### Density and volume per atom for a set of crystals of space group I4/mmm

The following table gives calculated values for 8 crystals of space group I4/mmm: the density and volume per atom, obtained with PBE in the unnamed plane-wave code. Unlike the other columns, the mean atomic mass comes from the formula alone and was not calculated.

| crystal | density (g/cm³) | mean atomic mass (u) | volume per atom (Å³) |
|---|---|---|---|
| Sc2Ta3O | 9.51 | 108.1 | 18.89 |
| Sn2C | 6.91 | 83.1 | 19.98 |
| La2LuAs3 | 6.78 | 112.9 | 27.66 |
| Zn2CdSe3 | 5.16 | 80.0 | 25.74 |
| GaB2 | 4.42 | 30.4 | 11.44 |
| ScAs4 | 4.22 | 68.9 | 27.12 |
| Sr3N | 3.79 | 69.2 | 30.32 |
| Cs2Na | 1.89 | 96.3 | 84.56 |

The highest density belongs to Sc2Ta3O, at 9.51 g/cm³. The lowest density belongs to Cs2Na, at 1.89 g/cm³. As a tendency, a higher density goes with a smaller volume per atom. A few crystals may depart from it. The trend does not hold for Sn2C and GaB2. Although Sn2C has the higher density, 6.91 g/cm³ compared with 4.42 g/cm³, its volume per atom of 19.98 Å³ is larger than that of GaB2, 11.44 Å³. The atoms of Sn2C take up more room than those of GaB2, yet Sn2C is denser. The reason is the mean atomic mass, which is 83.1 u for Sn2C and 30.4 u for GaB2.